# Calculated values of band gaps for crystals of space group C222

The table below lists the band gaps of 11 crystals of space group C222, as they were calculated with HSEsol in VASP 6.6.1. The atomic positions and cells had been relaxed with PBE before the present calculations were made. The mean atomic mass was derived from the formula of each crystal rather than from the calculations.

```
crystal,mean atomic mass (u),band gap (eV)
Ge2BiSb3Te8,124.31,0.00
ZrGe3O8,36.43,3.95
TiSi2O6,22.23,5.79
Ti2GeO6,29.37,5.28
Zr2GeO6,39.01,6.08
Si2SnO6,30.10,4.91
GeC2O6,21.41,5.80
Si2CO6,18.24,7.71
W2MoGe6,99.93,0.00
Al3In3As4P2,65.59,1.48
GePb2O6,64.78,2.01
```

Crystals with a higher mean atomic mass tended to have a smaller band gap. An exception was found in Zr2GeO6 and Ti2GeO6. Although the mean atomic mass was higher for Zr2GeO6 (39.01 u) than for Ti2GeO6 (29.37 u), the band gap of Zr2GeO6 was larger: 6.08 eV against 5.28 eV. Splitting the table into the 8 crystals that contain oxygen and the rest gave mean values of the band gap of 5.19 eV and 0.49 eV, respectively.